Using VASP with AM05, the maximum atomic spin moments were calculated for 7 crystals that contain manganese. The table below shows what came out. The crystal structures used here were relaxed beforehand with a different method, LDA. We should keep in mind that the mean atomic mass is not a calculated result. It is simply read off from the formula.

| crystal | structure | mean atomic mass (u) | max. spin moment of an atom (μB) |
|---|---|---|---|
| La2TiMnO6 | Fm-3m | 47.66 | 1.27 |
| La2MnFeO6 | Fm-3m | 48.46 | 2.83 |
| La2MnCoO6 | Fm-3m | 48.77 | 2.89 |
| La2MnRuO6 | Fm-3m | 52.98 | 2.55 |
| Mn4Ni3Pd | Im-3m | 62.78 | 3.25 |
| Mn4Zn3Pd | Im-3m | 65.29 | 3.17 |
| Mn4Hg3Pd | Im-3m | 115.99 | 3.55 |

In this table, a larger maximum atomic spin moment mostly comes with a higher mean atomic mass. We should read this as a tendency, since not every pair of crystals follows it. La2MnFeO6 does not follow this pattern. Its maximum atomic spin moment of 2.83 μB is larger than the 2.55 μB of La2MnRuO6, yet its mean atomic mass, 48.46 u, is lower than that of La2MnRuO6 (52.98 u). The 4 crystals that contain lanthanum have a mean maximum atomic spin moment of 2.38 μB, while the rest have a mean of 3.32 μB. The maximum atomic spin moment spans a range from 1.27 μB for La2TiMnO6 up to 3.55 μB for Mn4Hg3Pd. These are the smallest and largest values in the table.